The table lists the calculated defect formation energy, outward shift of the neighbours and maximum shift of a host atom of 9 point defects in crystals that contain tin, obtained with PET-OMAD-S in UPET.

```
crystal	crystal structure	defect	defect formation energy (eV)	mean outward shift of neighbours (Å)	max. shift of a host atom (Å)
Si3Ge4Sn	Pmm2	Sn-on-Ge antisite (next to 4 Si), cell of 32 atoms	0.30	0.134	0.14
IrSn	NiAs type	Sn-on-Ir antisite, cell of 36 atoms	1.75	0.105	0.20
CdRh2Sn	Heusler	Sn vacancy, cell of 31 atoms	2.49	0.083	0.12
SiGe3Sn2N8	Cm	N vacancy (site 6 of 6), cell of 27 atoms	1.07	0.082	0.25
Cu8Ag3AuSn4	Cm	Ag-on-Cu antisite (site 6 of 6), cell of 32 atoms	0.13	0.042	0.10
Pd9Sn2Bi	P4/mmm	Sn-on-Pd antisite (site 3 of 4), cell of 24 atoms	1.35	-0.004	0.03
ZrSnSe2S2	P-4	Se-on-Sn antisite (next to 4 Se), cell of 24 atoms	2.19	-0.027	0.04
Mg6SnAs	Amm2	Mg vacancy (next to 10 Mg and 2 Sn), cell of 31 atoms	0.22	-0.135	0.96
Si5Sn	P2_1/m	Si vacancy (site 3 of 5), cell of 23 atoms	2.05	-0.546	1.93
```

The data show no clear connection between the maximum shift of a host atom and the outward shift of the neighbours. The outward shift of the neighbours ranges from −0.546 Å for the Si vacancy in Si5Sn to 0.134 Å for the Sn-on-Ge antisite in Si3Ge4Sn. Energies are reported for neutral defects, taking the pure elements as the source and sink of atoms.